For 13 crystals that contain oxygen we calculated the c-axis lattice thermal conductivity at 300 K and band gap with r2SCAN, running the unnamed code, and the results are summarised below.

| crystal | structure | c-axis lattice thermal conductivity at 300 K (W/(m K)) | band gap (eV) |
|---|---|---|---|
| ZrGeO4 | I4_1/a | 9 | 4.598 |
| LiAlO2 | P4_12_12 | 22 | 5.498 |
| CdO | wurtzite | 20 | 0.180 |
| Ga2O3 | R3m | 8 | 2.701 |
| SrMoO4 | I4_1/a | 3 | 4.164 |
| ScVO4 | I4_1/amd | 4 | 3.017 |
| BaWO4 | I4_1/a | 2 | 5.253 |
| KTaO3 | R-3 | 2 | 5.085 |
| HfGeO4 | I4_1/a | 10 | 5.021 |
| ScVO4 | I4_1/a | 4 | 2.774 |
| Ba2ZrTiO6 | P4mm | 6 | 2.856 |
| GaInO3 | R32 | 9 | 2.365 |
| TiGeO4 | I4_1/a | 3 | 3.077 |

Down the group the c-axis lattice thermal conductivity at 300 K climbs steadily: TiGeO4 3 W/(m K), ZrGeO4 9 W/(m K), HfGeO4 10 W/(m K). We see no obvious link between band gap and c-axis lattice thermal conductivity at 300 K in this set.